Crystals that contain nickel with their computed density of states near the Fermi level, mean nearest-neighbour distance and density

Here you will find 8 crystals that contain nickel with their density of states near the Fermi level, mean nearest-neighbour distance and density, each value calculated using PBEsol as implemented in VASP 6.6.1.

| crystal | DOS within 0.2 eV of the Fermi level (states/eV per atom) | mean nearest-neighbour distance (Å) | density (g/cm³) |
|---|---|---|---|
| NiHO2 (Cmcm) | 0.4 | 1.55 | 4.943 |
| InNi2BiO6 (R3) | 0.5 | 1.99 | 8.305 |
| LaNiO3 (cubic perovskite) | 0.3 | 2.05 | 7.544 |
| NiPdSi (P3m1) | 0.5 | 2.35 | 8.490 |
| HfNiPd2Si4 (Pm) | 0.5 | 2.44 | 7.988 |
| AlNi2AuSb2 (R3m) | 0.4 | 2.54 | 9.238 |
| ZrNi4Sn (F-43m) | 1.0 | 2.55 | 9.246 |
| SrTiNiAs2 (I-4m2) | 0.2 | 2.61 | 5.824 |

Looking down the table, you will see that a higher density of states near the Fermi level mostly comes with a higher density, although not in every case. A case that breaks the pattern is AlNi2AuSb2. Its density of 9.238 g/cm³ is higher than the 7.988 g/cm³ of HfNiPd2Si4, and yet its density of states near the Fermi level, at 0.4 states/eV per atom, is lower than the 0.5 states/eV per atom of HfNiPd2Si4. With a density of 9.238 g/cm³, AlNi2AuSb2 is close to ZrNi4Sn at 9.246 g/cm³. Their densities of states near the Fermi level are not close, though, at 0.4 states/eV per atom and 1.0 states/eV per atom. Of all entries, ZrNi4Sn has the highest density of states near the Fermi level (1.0 states/eV per atom) and SrTiNiAs2 has the lowest density of states near the Fermi level (0.2 states/eV per atom).